Calculated values for point defects in crystals that contain sulfur: change in volume per atom and maximum gap near the Fermi level

For 12 point defects in crystals that contain sulfur, the change in volume per atom and maximum gap near the Fermi level were computed with the unnamed plane-wave code using PBE. The values are collected in the table below.

| crystal | crystal structure | defect | change in volume (%) | max. gap near the Fermi level (eV) |
|---|---|---|---|---|
| Na3SbSeS3 | R3m | Sn-doped, cell of 32 atoms | -1.119 | 1.6 |
| Mg3TeS2 | P3m1 | Al-doped, cell of 24 atoms | -0.356 | 1.5 |
| SrLiSbS3 | P2_1/c | Cd-doped, cell of 24 atoms | -0.634 | 0.9 |
| Ag3SbS3 | R3c | Sn-doped, cell of 42 atoms | -1.032 | 0.9 |
| Zn3CdSeS3 | Cm | Sb-doped, +1.6% biaxial strain in the (001) plane, cell of 32 atoms | 1.189 | 0.6 |
| Al2CS | R3m | P-doped, −3.6% biaxial strain in the (0001) plane, cell of 28 atoms | 0.876 | 0.6 |
| Ge4Te3S | Cm | Cl-doped, cell of 32 atoms | 0.336 | 0.4 |
| NbAu3Se3S | R3m | W-doped, cell of 32 atoms | 0.439 | 0.4 |
| AlCuSeS | Cm | As-doped, −2.25% biaxial strain in the (11-20) plane, cell of 36 atoms | -0.218 | 0.4 |
| Ga3InS6 | R3 | Zn-doped, cell of 40 atoms | -1.136 | 0.3 |
| PbS | rock salt | P-doped, cell of 32 atoms | -0.757 | 0.3 |
| Rb4Ni3Pd3S8 | C2 | Cr-doped, cell of 36 atoms | 0.944 | 0.3 |

Ordering the crystals by maximum gap near the Fermi level does not bring any clear order into their values of change in volume per atom.